The bulk modulus, Debye temperature and minimum optical phonon frequency shown here for 16 crystals that contain hafnium come from MACE-MPA-0 calculations run in MACE 0.3.16. Unlike the other columns, the mean atomic mass is simply worked out from each formula.

```
crystal	structure	bulk modulus (GPa)	elastic Debye temperature (K)	mean atomic mass (u)	min. optical phonon at Γ (cm⁻¹)
HfVO4	I4_1md	198	523	48.90	89.53
HfGe2SnO6	P4/m	158	455	53.85	-246.68
Zr2HfVS8	C2/m	40	267	55.70	12.36
ZrHf2NbO8	P-42m	224	323	55.76	98.15
ZrHfTiS6	P3m1	94	402	56.66	35.52
Zr3Hf2VN6	C2	242	539	63.80	53.53
Hf3Ti2C5	Immm	253	635	69.13	125.89
Hf2WMoSi8	C222	186	494	71.79	69.99
Ba4Hf5PbO15	P4/mmm	163	448	75.56	-73.22
Hf5GeN8	Pm	97	303	76.94	74.43
Hf5TiN6	C2/m	277	484	85.36	90.65
Hf3NbN4	P4/mmm	286	461	85.55	75.82
HfZnCu2Se4	I-42m	59	183	85.86	44.02
HfNiSi	half-Heusler	163	380	88.42	205.72
HfCoSi	half-Heusler	185	371	88.50	197.19
Hf2SeS3	Imm2	37	227	88.69	43.78
```

Among these, Hf3Ti2C5 has the highest Debye temperature (635 K) and HfZnCu2Se4 has the lowest Debye temperature (183 K). Crystals with a higher bulk modulus tend to have a higher Debye temperature as well. Compare ZrHf2NbO8 with HfGe2SnO6. Although the bulk modulus of ZrHf2NbO8 is higher (224 GPa against 158 GPa), its Debye temperature is lower, at 323 K against 455 K.

The table uses negative numbers for imaginary frequencies. If one appears, the structure as shown is not a stable one.